We calculated density, volume per atom and density of states near the Fermi level for 6 crystals that contain phosphorus. The method was revPBE and the program was Quantum ESPRESSO. The results are collected in the table below. One column needs no calculation at all. The mean atomic mass comes straight from the chemical formula.

```
crystal,density (g/cm³),volume per atom (Å³),mean atomic mass (u),DOS within 0.2 eV of the Fermi level (states/eV per atom)
WP (WC type),12.1,14.8,107.4,0.40
Hf3P2S3 (P-62m),7.3,19.8,86.7,0.14
BaRh2P2 (I4/mmm),6.6,20.5,81.0,0.76
SrRh2P2 (I4/mmm),6.2,19.1,71.1,0.71
Co2PI (P-6m2),7.0,16.3,68.9,0.82
Fe2PI (P-6m2),6.1,18.3,67.4,1.07
```

Fe2PI has the highest density of states near the Fermi level in the table, 1.07 states/eV per atom. At the other end, Hf3P2S3 has the lowest density of states near the Fermi level, 0.14 states/eV per atom. Most crystals with a higher mean atomic mass have a lower density of states near the Fermi level. This is a tendency, not a strict rule. The tendency does not hold everywhere. Take WP and Hf3P2S3. The mean atomic mass of WP is 107.4 u and that of Hf3P2S3 is 86.7 u, so WP has the higher mean atomic mass. Even so, the density of states near the Fermi level of WP is higher than that of Hf3P2S3, 0.40 states/eV per atom compared with 0.14 states/eV per atom.